Calculated electron affinity, minimum direct gap and ionisation energy for films that contain yttrium

This entry collects electron affinity, minimum direct gap and ionisation energy of 16 films that contain yttrium, each obtained with PBE in Quantum ESPRESSO. Structures used here come from an earlier relaxation with PBEsol.

```json
[
  {"crystal": "CaYAsS(110)", "crystal structure": "P4/mmm", "film": "11.4 Å", "electron affinity (eV)": 3.6, "minimum direct gap (eV)": 0.32, "ionisation energy (eV)": 3.9},
  {"crystal": "YSc2N3(010)", "crystal structure": "Immm", "film": "4.6 Å", "electron affinity (eV)": 2.5, "minimum direct gap (eV)": 0.51, "ionisation energy (eV)": 3.1},
  {"crystal": "Y2Al8O15(0001)", "crystal structure": "–", "film": "11 Å, Y at the surface", "electron affinity (eV)": 1.2, "minimum direct gap (eV)": 0.62, "ionisation energy (eV)": 1.7},
  {"crystal": "YSc4N5(100)", "crystal structure": "C2/m", "film": "9.3 Å", "electron affinity (eV)": 3.1, "minimum direct gap (eV)": 0.68, "ionisation energy (eV)": 3.8},
  {"crystal": "Y2SeC(11-20)", "crystal structure": "R-3m", "film": "7.4 Å", "electron affinity (eV)": 2.5, "minimum direct gap (eV)": 0.92, "ionisation energy (eV)": 3.3},
  {"crystal": "YScAlN3(11-20)", "crystal structure": "P3m1", "film": "9.5 Å", "electron affinity (eV)": 2.2, "minimum direct gap (eV)": 1.28, "ionisation energy (eV)": 3.2},
  {"crystal": "YGa3O6(0001)", "crystal structure": "–", "film": "9 Å, Y at the surface", "electron affinity (eV)": 1.1, "minimum direct gap (eV)": 1.50, "ionisation energy (eV)": 2.5},
  {"crystal": "YAlN2(11-20)", "crystal structure": "P3m1", "film": "6.9 Å", "electron affinity (eV)": 1.9, "minimum direct gap (eV)": 1.61, "ionisation energy (eV)": 3.6},
  {"crystal": "YIn3O6(0001)", "crystal structure": "–", "film": "10 Å, Y at the surface", "electron affinity (eV)": 1.8, "minimum direct gap (eV)": 2.12, "ionisation energy (eV)": 3.7},
  {"crystal": "Y2O3(11-20)", "crystal structure": "P-3m1", "film": "5.5 Å", "electron affinity (eV)": 1.7, "minimum direct gap (eV)": 2.25, "ionisation energy (eV)": 3.8},
  {"crystal": "LiYS2(11-20)", "crystal structure": "R-3m", "film": "7.7 Å", "electron affinity (eV)": 2.8, "minimum direct gap (eV)": 2.26, "ionisation energy (eV)": 5.0},
  {"crystal": "Y3Al3Se2O7(11-20)", "crystal structure": "–", "film": "8 Å, Se at the surface", "electron affinity (eV)": 4.3, "minimum direct gap (eV)": 2.69, "ionisation energy (eV)": 6.9},
  {"crystal": "LaYO3(11-20)", "crystal structure": "P3m1", "film": "3.8 Å", "electron affinity (eV)": 1.5, "minimum direct gap (eV)": 3.11, "ionisation energy (eV)": 4.4},
  {"crystal": "Y3Al3S2O7(11-20)", "crystal structure": "–", "film": "8 Å, S at the surface", "electron affinity (eV)": 4.2, "minimum direct gap (eV)": 3.27, "ionisation energy (eV)": 7.4},
  {"crystal": "YAlO3(11-20)", "crystal structure": "–", "film": "8 Å, O at the surface", "electron affinity (eV)": 2.4, "minimum direct gap (eV)": 4.03, "ionisation energy (eV)": 6.4},
  {"crystal": "Y2Si2O7(010)", "crystal structure": "P2_1/c", "film": "16.2 Å", "electron affinity (eV)": 2.2, "minimum direct gap (eV)": 4.32, "ionisation energy (eV)": 6.5}
]
```

Crystals with a higher ionisation energy mostly have a larger minimum direct gap as well, though not without exception. CaYAsS(110) and YGa3O6(0001) go against this tendency: CaYAsS(110) has the higher ionisation energy (3.9 eV against 2.5 eV), yet its minimum direct gap is smaller (0.32 eV against 1.50 eV). The minimum direct gap ranges from 0.32 eV for CaYAsS(110) to 4.32 eV for Y2Si2O7(010). For the 9 crystals that contain oxygen, the mean minimum direct gap comes to 2.66 eV, while the other crystals give 1.08 eV.